Maximum zone-centre phonon frequency without LO shift, volume per atom and minimum optical phonon frequency calculated for crystals of space group R32 that contain oxygen

For 13 crystals of space group R32 that contain oxygen, the maximum zone-centre phonon frequency without LO shift, volume per atom and minimum optical phonon frequency were obtained from PET-OMat-S calculations in UPET and are collected in the following table.

```
crystal	max. phonon at Γ, no LO shift (cm⁻¹)	volume per atom (Å³)	min. optical phonon at Γ (cm⁻¹)
LiCrC2O6	1410	10.219	91
LiTiC2O6	1374	10.252	88
LiPC2O6	1345	10.265	-235
LiNb2AgO6	834	11.916	-192
LaAl2BiO6	712	11.088	-96
BaSc2SnO6	710	13.973	-165
SrHfFe2O6	700	11.839	-229
BaGa2SnO6	696	12.453	-232
SrTiBi2O6	692	16.820	-255
CrFeO3	638	10.444	182
Fe3Au3O8	608	12.964	-107
Mn3Au3O8	571	13.343	-101
Ba6Pd5O15	565	15.954	-127
```

A larger volume per atom is generally accompanied by a lower maximum zone-centre phonon frequency without LO shift, although the trend is not strict. Contrary to this tendency, BaSc2SnO6 has a larger volume per atom than CrFeO3 (13.973 Å³ against 10.444 Å³), while its maximum zone-centre phonon frequency without LO shift is higher (710 cm⁻¹ against 638 cm⁻¹). The trend is not followed by SrTiBi2O6 and Mn3Au3O8 either. With 16.820 Å³, SrTiBi2O6 has the larger volume per atom of the two (compared with 13.343 Å³ for Mn3Au3O8), but its maximum zone-centre phonon frequency without LO shift of 692 cm⁻¹ is higher than that of Mn3Au3O8, 571 cm⁻¹. The phonon frequencies are given in the table, with imaginary frequencies shown as negative values. The appearance of an imaginary frequency indicates that the structure is not stable in this form.